# Crystals of space group I4/mmm: volume per atom and Fermi velocity

With the unnamed code, the volume per atom and Fermi velocity were computed at the r2SCAN+SOC level for 7 crystals of space group I4/mmm, which are collected in the following table.

```
crystal  volume per atom (Å³)  mean Fermi velocity (×10⁵ m/s)
Ag3Pd                   16.58                            10.9
Cu3Sn                   13.99                            10.3
Au3Pd                   16.69                             9.3
Cu3Pd                   12.39                             8.3
ScCu3                   13.87                             5.4
Pt3Re                   14.93                             4.9
Ta2V                    16.47                             3.9
```

At the upper end of the range of volume per atom lies Au3Pd with 16.69 Å³. At the lower end lies Cu3Pd with 12.39 Å³. When the crystals are ordered by volume per atom, the values of the Fermi velocity show no clear trend. A similar volume per atom does not imply a similar Fermi velocity, as seen for Cu3Sn (13.99 Å³, 10.3 ×10⁵ m/s) and ScCu3 (13.87 Å³, 5.4 ×10⁵ m/s).